This section turns to 15 crystals that contain scandium, whose formation energy and band gap were computed with PBEsol as implemented in SIESTA 5.4.2 and are listed in the table that follows. The column of mean atomic masses stands apart from the rest, as these values follow from the formula rather than from the calculations.

```
crystal     structure  formation energy (eV/atom)  band gap (eV)  mean atomic mass (u)
ScInSeS2         P2/m                     −1.0740           0.00                    61
Sc2Se3           Immm                     −1.7697           0.46                    65
ScGaIn2Te6      P-6m2                     −0.3177           0.00                   111
BaSrScBiO6         R3                     −2.5788           1.55                    57
ScAlO3            R32                     −3.4490           4.36                    24
Sc4InN5          R-3m                     −1.8905           0.38                    36
Sc2Al3Ni        P-3m1                     −0.3978           0.00                    38
ScInO3           P2/m                     −2.6511           1.32                    42
ScCuSi          P-62m                     −0.7318           0.00                    46
ScPb2AsS6       Fm-3m                     −0.4822           0.00                    73
Y2Sc3BN6         P3m1                     −1.5825           0.00                    34
Sc2TiN3         P-3m1                     −2.2981           0.00                    30
ScGaN2         P4/nmm                     −1.3255           0.32                    36
YSc3AlN5         I4mm                     −2.0309           0.00                    32
Lu2ScGaSe6      P-6m2                     −1.3468           0.00                    94
```

As a rough tendency, rather than a strict rule, the formation energy is lower for those crystals whose band gap is larger. An exception can be seen in ScGaN2 compared with Sc2TiN3, since ScGaN2 has a larger band gap (0.32 eV as opposed to 0.00 eV) but a higher formation energy (−1.3255 eV/atom as opposed to −2.2981 eV/atom). Within this set, ScGaIn2Te6 has the highest formation energy, at −0.3177 eV/atom, whereas ScAlO3 has the lowest formation energy, at −3.4490 eV/atom.